**Results for crystals of 5 elements: minimum direct gaps**

For 13 crystals of 5 elements, the minimum direct gaps were computed with VASP using LAK. The values are collected in the table below. The crystal structures had been relaxed beforehand with PBE. As for the mean atomic mass, it follows from the formula alone and is not a product of the calculations. These results do not settle whether every crystal in the list can be made, and some of them have been described only on paper.

\begin{tabular}{lrr}
\hline
crystal & minimum direct gap (eV) & mean atomic mass (u) \\
\hline
TiSi2GeN4O2 (P1) & 3.3 & 26.47 \\
Cs2SnPbBr3Cl3 (Pm) & 1.9 & 93.78 \\
ZrSi2GeN4O2 (P1) & 4.0 & 30.80 \\
Ge2BiSbTeSe4 (Cm) & 0.3 & 102.16 \\
ZnCd3Sn2Se5S (P3m1) & 1.2 & 88.91 \\
HfSi2GeN4O2 (P1) & 4.1 & 39.53 \\
ZnCd3Hg2Se5S (P3m1) & 0.4 & 102.56 \\
KSrCO3F (P-6m2) & 4.2 & 29.39 \\
ZrHfSiGeO8 (I-4m2) & 5.6 & 41.54 \\
KYTaBiO6 (P4mm) & 2.4 & 61.39 \\
Sn2Pb4TeSeS4 (Amm2) & 1.2 & 116.75 \\
Cs2GaTlCl3F3 (R3m) & 2.0 & 70.33 \\
In2Tl2IBr2Cl (P4mm) & 2.1 & 120.07 \\
\hline
\end{tabular}

Broadly speaking, mean atomic mass and minimum direct gap move in opposite directions: the crystals whose mean atomic mass is higher mostly show a smaller minimum direct gap. A comparison of ZrHfSiGeO8 with TiSi2GeN4O2 runs the other way. With 41.54 u against 26.47 u, the mean atomic mass of ZrHfSiGeO8 is higher, while its minimum direct gap, 5.6 eV against 3.3 eV, is larger. The largest minimum direct gap in the table, 5.6 eV, belongs to ZrHfSiGeO8, whereas Ge2BiSbTeSe4 has the smallest, 0.3 eV.